**Crystals that contain cadmium: calculated shear modulus, transverse speed of sound and mean nearest-neighbour distance**

We have now completed PBE calculations in VASP 6.6.1 for 10 crystals that contain cadmium, and the table below gives the resulting shear modulus, transverse speed of sound and mean nearest-neighbour distance for each of them.

| crystal | shear modulus (GPa) | transverse speed of sound (km/s) | mean nearest-neighbour distance (Å) |
|---|---|---|---|
| Na2CdGe (F-43m) | 13.5 | 1.77 | 3.07 |
| Na2CdSi (F-43m) | 14.8 | 2.01 | 3.02 |
| CdSnSeS (P4/mmm) | 26.6 | 2.13 | 2.85 |
| MgZnCd2Te4 (Cm) | 14.7 | 1.71 | 2.76 |
| ZnCd2Te3 (Cm) | 15.5 | 1.68 | 2.76 |
| ZnCdTe2 (P3m1) | 16.2 | 1.72 | 2.73 |
| In2CdSe4 (spinel) | 16.3 | 1.70 | 2.72 |
| Cd3Se2S (I-4m2) | 15.5 | 1.74 | 2.63 |
| ZnCdSe2 (P3m1) | 18.8 | 1.90 | 2.54 |
| Zn4CdS5 (I-4m2) | 28.4 | 2.61 | 2.38 |

Among these crystals, Na2CdGe has the largest mean nearest-neighbour distance, at 3.07 Å, while Zn4CdS5 has the smallest, at 2.38 Å. In most cases, the crystals whose shear modulus is higher are those whose mean nearest-neighbour distance is smaller. This tendency does not hold everywhere. CdSnSeS has a higher shear modulus than Cd3Se2S (26.6 GPa against 15.5 GPa), yet its mean nearest-neighbour distance of 2.85 Å is larger than the 2.63 Å of Cd3Se2S.